The following table contains calculated values of band gap and maximum instantaneous d-shell moment for 8 crystals of space group R-3. The calculations were carried out in w2dynamics with PBEsol+DMFT. The crystal structures used here had been relaxed beforehand with a different method, r2SCAN. The DMFT results are for the paramagnetic state at 600 K. No calculation is needed for the mean atomic mass, since it follows from the formula of each crystal.

```
crystal	band gap (eV)	max. instantaneous moment of a d shell (μB)	mean atomic mass (u)
Ni5AuSn6	0.00	1.0	100.2
ZrNiO3	4.16	1.9	39.6
SrTiO3	4.91	1.2	36.7
NaNbO3	5.21	1.4	32.8
CoPtH6	0.00	1.4	32.5
TiZnO3	4.00	1.2	32.2
VNiO3	0.00	1.9	31.5
CaTiO3	4.94	1.2	27.2
```

If only the 3 crystals that contain titanium are considered, a mean band gap of 4.62 eV is obtained, compared with 1.87 eV for the remaining crystals. The mean atomic mass does not follow the band gap in any clear way for the crystals listed here.